# Density of states near the Fermi level, mean nearest-neighbour distance, work function and surface energy of films with (110) faces

The table lists the density of states near the Fermi level, mean nearest-neighbour distance, work function and surface energy of 12 films with (110) faces. All values were calculated with PBEsol in GPAW 26.7.0.

```
crystal,crystal structure,film,DOS within 0.2 eV of the Fermi level (states/eV per atom),mean nearest-neighbour distance (Å),work function (eV),surface energy (J/m²)
VAlFeCo(110),F-43m,4.0 Å,0.9,2.28,4.7,2.5
NiRu(110),P4/mmm,7.2 Å,1.7,2.48,5.1,3.0
Al3Ru2(110),I4/mmm,6.5 Å,0.6,2.53,4.6,2.2
NiW(110),P4/mmm,9.3 Å,0.9,2.55,4.5,3.1
In6CuAg(110),C2/m,7.8 Å,0.4,2.71,4.1,0.5
LuInCu2(110),Heusler,4.6 Å,0.5,2.71,3.7,1.4
BaGe2(110),I4_1/amd,8.3 Å,0.4,2.75,3.2,0.6
TiAl(110),Pmmm,7.1 Å,1.1,2.75,4.3,1.6
Ta(110),bcc,18.5 Å,1.3,2.80,4.8,2.6
LiIn(110),CsCl type,18.9 Å,0.3,2.94,3.6,0.5
YAl(110),CsCl type,10.1 Å,0.6,3.07,3.3,1.2
Ca(110),fcc,9.6 Å,1.5,3.81,2.9,0.6
```

- The work function and the surface energy tend to rise together. There may be exceptions.
- Not every pair follows the trend. For In6CuAg(110), the work function is 4.1 eV and the surface energy is 0.5 J/m². For YAl(110), they are 3.3 eV and 1.2 J/m². So In6CuAg(110) has the larger work function but the lower surface energy.
- Compare VAlFeCo(110) with NiW(110). The work function is 4.7 eV for VAlFeCo(110) and 4.5 eV for NiW(110). VAlFeCo(110) thus has the larger work function. Its surface energy is nevertheless lower, with 2.5 J/m² versus 3.1 J/m². This is another exception.
- The largest work function in the table belongs to NiRu(110), at 5.1 eV. The smallest belongs to Ca(110), at 2.9 eV.